Minimum optical phonon frequency, density, transverse speed of sound and elastic constant C44 of crystals of space group F-43m

Below you'll find minimum optical phonon frequency, density, transverse speed of sound and elastic constant C44 for 6 crystals of space group F-43m. These are calculated values. I used the chgnet package with CHGNet 0.3.0.

| crystal | min. optical phonon at Γ (cm⁻¹) | density (g/cm³) | transverse speed of sound (km/s) | C44 (GPa) |
|---|---|---|---|---|
| NaLuCo4O8 | 113.1 | 6.186 | 2.102 | 45.7 |
| CaCdCo4O8 | 96.6 | 5.545 | 1.965 | 36.3 |
| ZnCdCo4O8 | 92.5 | 6.152 | 2.103 | 32.4 |
| CdCo4HgO8 | 56.4 | 7.289 | 1.546 | 25.9 |
| CsRbSiF6 | 52.8 | 3.478 | 1.220 | 5.0 |
| NaLaTaAlO6 | −188.4 | 6.574 | 3.434 | 67.5 |

The transverse speed of sound ranges from 1.220 km/s for CsRbSiF6 to 3.434 km/s for NaLaTaAlO6. If you sort by elastic constant C44, the transverse speed of sound mostly rises along with it. A higher elastic constant C44 tends to mean a higher transverse speed of sound. It doesn't hold for every pair. NaLuCo4O8 has an elastic constant C44 of 45.7 GPa and ZnCdCo4O8 one of 32.4 GPa. Still, the transverse speed of sound of NaLuCo4O8 (2.102 km/s) is lower than that of ZnCdCo4O8 (2.103 km/s). About the phonon table: negative frequencies there are really imaginary frequencies. They show that this form of the structure is not stable.